Listed below are the distance to the site's neighbours and change in volume per atom of 9 point defects in crystals that contain selenium, as calculated in the unnamed code with r2SCAN+D3(BJ).

```
crystal       crystal structure                      defect  mean distance to neighbours (Å)  change in volume (%)
Ga2Tl2Se3S                 P3m1                     8.33% P                             2.34                 -1.24
PtSe2                 CdI2 type  Be-doped, cell of 27 atoms                             2.44                 -3.89
InSe                      P-6m2  Be-doped, cell of 32 atoms                             2.48                 -1.06
GaIn3TeSe3                 P3m1                    16.7% Si                             2.49                 -1.94
NbSe2                  P6_3/mmc  As-doped, cell of 24 atoms                             2.56                 -0.69
TaSe2                       R3m  Cl-doped, cell of 24 atoms                             2.61                 -0.19
Mg2Cd3Te3Se2                 Cm  Sb-doped, cell of 30 atoms                             2.76                 -0.23
TiSe5                      Cmcm                      10% Bi                             2.91                  2.39
ZrSe3                    P2_1/m                    8.33% Bi                             3.04                 -0.67
```

Among these crystals, the change in volume per atom is largest for TiSe5 with 10% Bi (2.39 %) and smallest for Be-doped PtSe2 (-3.89 %). As a general tendency, rather than a rule, the crystals with a larger distance to the site's neighbours are also those with a larger change in volume per atom. Compared with Cl-doped TaSe2, ZrSe3 with 8.33% Bi has the larger distance to the site's neighbours (3.04 Å against 2.61 Å) and nevertheless the smaller change in volume per atom (-0.67 % against -0.19 %), contrary to the tendency.